# Outward shift of the neighbours, gap between filled and empty levels and maximum shift of a host atom of oxygen vacancies in crystals that contain oxygen

All values in this table were calculated with r2SCAN, using VASP 6.6.1. It covers the outward shift of the neighbours, gap between filled and empty levels and maximum shift of a host atom of 9 oxygen vacancies in crystals that contain oxygen.

```
crystal	crystal structure	defect	mean outward shift of neighbours (Å)	gap between filled and empty levels (eV)	max. shift of a host atom (Å)
NiO	P4_2/mmc	O vacancy, cell of 31 atoms	-0.114	0.000	0.12
La2Sn2O7	Fd-3m	O vacancy (next to 4 La), cell of 43 atoms	-0.005	0.037	0.02
MgZnO2	P3m1	O vacancy (site 4 of 6), cell of 35 atoms	-0.091	1.427	0.33
SrSiO3	cubic perovskite	O vacancy, cell of 39 atoms	0.041	1.601	0.04
MgZn2O3	P-3m1	O vacancy (next to 6 Zn), cell of 23 atoms	-0.075	1.670	0.44
LiO	P6_3/mmc	O vacancy, cell of 31 atoms	-0.166	2.923	0.17
Hf2SiGeO8	I-4	O vacancy (next to 1 Ge), cell of 23 atoms	-0.335	3.603	0.34
Al2O3	C2/m	O vacancy (site 1 of 3), cell of 29 atoms	-0.070	4.156	0.14
LaP3O9	C222_1	O vacancy (site 1 of 5), cell of 25 atoms	-0.327	5.219	0.57
```

Of all entries, the O vacancy in LaP3O9 had the largest maximum shift of a host atom (0.57 Å) and the O vacancy in La2Sn2O7 the smallest (0.02 Å). Crystals with a larger outward shift of the neighbours generally had a smaller maximum shift of a host atom. The trend did not hold for the O vacancy in MgZn2O3 compared with the O vacancy in LiO. Although the O vacancy in MgZn2O3 had the larger outward shift of the neighbours (-0.075 Å versus -0.166 Å), its maximum shift of a host atom (0.44 Å) was larger than that of the O vacancy in LiO (0.17 Å).